Computed defect formation energy and maximum gap near the Fermi level of sulfur vacancies in crystals that contain sulfur

For 8 sulfur vacancies in crystals that contain sulfur, the defect formation energy and maximum gap near the Fermi level were calculated with r2SCAN, using VASP 6.6.1, and are given in the following table.

| crystal | crystal structure | defect | defect formation energy (eV) | max. gap near the Fermi level (eV) |
|---|---|---|---|---|
| WSeS | – | S vacancy, sheet, cell of 35 atoms | 3.32 | 1.314 |
| MgZnCd2S4 | P3m1 | S vacancy (next to 3 Cd and 1 Zn), cell of 31 atoms | 2.83 | 1.804 |
| Cd3Se2S | P3m1 | S vacancy (site 1 of 2), cell of 35 atoms | 3.11 | 1.275 |
| HfTiS4 | Pc | S vacancy (site 1 of 4), cell of 23 atoms | 2.35 | 0.611 |
| CdS | wurtzite | S vacancy, cell of 35 atoms | 1.51 | 1.969 |
| Mg2Pb2Se3S | Cm | S vacancy (next to 3 Mg and 3 Pb), cell of 31 atoms | 2.93 | 0.660 |
| Cd3Hg3Se4S2 | P3m1 | S vacancy (next to 4 Cd), cell of 35 atoms | 3.04 | 0.368 |
| Cr2CdS4 | spinel | S vacancy, cell of 27 atoms | 3.14 | 0.919 |

The highest defect formation energy in the table belongs to the S vacancy in WSeS, with 3.32 eV, and the lowest to the S vacancy in CdS, with 1.51 eV. A relation between the maximum gap near the Fermi level and the defect formation energy is not apparent from these data. Averaged over the 4 crystals that contain selenium, the defect formation energy is 3.10 eV, compared with 2.46 eV for the others.